Listed below are the mean nearest-neighbour distance, density and band gap of 7 crystals of space group Cm, as calculated with HSE06 in VASP 6.6.1. No calculation is involved in the mean atomic mass. It is fixed by the formula.

```
crystal      mean nearest-neighbour distance (Å)  density (g/cm³)  mean atomic mass (u)  band gap (eV)
GaBiO3                                      1.95             8.23                  65.3            3.4
InBiO3                                      2.09             7.52                  74.4            3.7
MgTaVO6                                     1.81             5.55                  39.1            4.0
Cd4TeSeS2                                   2.61             5.21                  90.0            1.3
Li2SnTe3                                    2.67             4.41                  85.9            0.7
Na2TiZnSe3S                                 2.50             3.63                  53.5            1.6
Mg5TeSeS3                                   2.57             3.56                  42.4            2.7
```

In most cases, the crystal with the larger band gap has the smaller mean nearest-neighbour distance. An exception: InBiO3 has a band gap of 3.7 eV and GaBiO3 one of 3.4 eV, so the band gap of InBiO3 is larger. Even so, the mean nearest-neighbour distance of InBiO3 (2.09 Å) is larger than that of GaBiO3 (1.95 Å). Of all crystals here, MgTaVO6 comes out with the smallest mean nearest-neighbour distance, 1.81 Å. At the other end is Li2SnTe3, with 2.67 Å.